We calculated the bulk modulus and mean nearest-neighbour distance of 18 crystals of space group P4/mmm that contain sulfur with PBEsol in the unnamed plane-wave code, and the table summarizes the results.

| crystal | bulk modulus (GPa) | mean nearest-neighbour distance (Å) |
|---|---|---|
| TiSF2 | 102.3 | 2.0305 |
| HfSF2 | 100.8 | 2.1503 |
| Mg5ZnS6 | 80.7 | 2.5527 |
| Zn2SeS | 89.9 | 2.5713 |
| LaSc2S4I | 54.2 | 2.5827 |
| ZnHgTeS | 71.6 | 2.7276 |
| Zn2In2Se3S | 73.2 | 2.7414 |
| Cd2SeS | 77.3 | 2.7580 |
| CaGe3Se2S2 | 65.4 | 2.7666 |
| HgPbSeS | 61.5 | 2.8322 |
| LaNdS2 | 82.4 | 2.8732 |
| SrCaS2 | 56.9 | 2.9071 |
| CaSn3Se2S2 | 58.1 | 2.9165 |
| Sn3PbSeS3 | 60.5 | 2.9175 |
| Sn2SeS | 57.9 | 2.9264 |
| Sn3PbSe2S2 | 59.4 | 2.9421 |
| Sn3PbSe3S | 58.1 | 2.9652 |
| CaPb3Se2S2 | 56.7 | 2.9748 |

- The bulk modulus and the mean nearest-neighbour distance tend to move in opposite directions here: a higher bulk modulus usually comes with a smaller mean nearest-neighbour distance.
- The trend does not hold for Sn3PbSeS3 and LaSc2S4I. The bulk modulus is 60.5 GPa for Sn3PbSeS3 and 54.2 GPa for LaSc2S4I, while the mean nearest-neighbour distance is 2.9175 Å and 2.5827 Å respectively, so the mean nearest-neighbour distance of Sn3PbSeS3 is larger.
- For CaGe3Se2S2 2.7666 Å, CaSn3Se2S2 2.9165 Å, CaPb3Se2S2 2.9748 Å, where one element moves down its group and the rest is unchanged, the mean nearest-neighbour distance increases with each step.